## Point defects in crystals that contain gallium: gap between filled and empty levels and maximum atomic spin moment

This file holds gap between filled and empty levels and maximum atomic spin moment for 9 point defects in crystals that contain gallium. The values come from PBE calculations run in SIESTA 5.4.2.

| crystal | crystal structure | defect | gap between filled and empty levels (eV) | max. spin moment of an atom (μB) |
|---|---|---|---|---|
| GaAlN2 | R3m | Pb-doped, cell of 28 atoms | 0.000 | 0.230 |
| ScAl2Ga3N6 | P31m | N vacancy (next to 3 Ga and 1 Sc), cell of 35 atoms | 0.000 | 0.243 |
| ScAlGa2O6 | R3 | Al vacancy, cell of 39 atoms | 0.000 | 0.289 |
| Ga2CdO4 | spinel | Cd vacancy, cell of 27 atoms | 0.000 | 0.491 |
| Al3GaO6 | R-3 | Al vacancy (site 2 of 2), cell of 39 atoms | 0.023 | 0.514 |
| AlGaInN3 | Cm | Ga vacancy (site 2 of 2), cell of 35 atoms | 0.102 | 0.577 |
| Ga5InN6 | Pm | Ga vacancy (site 2 of 5), cell of 23 atoms | 0.068 | 0.633 |
| GaIn3N4 | P3m1 | In vacancy (site 2 of 3), cell of 31 atoms | 0.051 | 0.665 |
| Al3Ga2InN6 | P1 | Fe-doped, cell of 36 atoms | 1.157 | 3.881 |

The 4 crystals that contain indium have a mean gap between filled and empty levels of 0.345 eV. The others have a mean of 0.005 eV. Sorting by gap between filled and empty levels roughly sorts by maximum atomic spin moment too. Crystals with a larger gap between filled and empty levels mostly have a larger maximum atomic spin moment. One exception is the Ga vacancy in AlGaInN3. It has a larger gap between filled and empty levels than the In vacancy in GaIn3N4 (0.102 eV against 0.051 eV), but its maximum atomic spin moment is smaller (0.577 μB against 0.665 μB).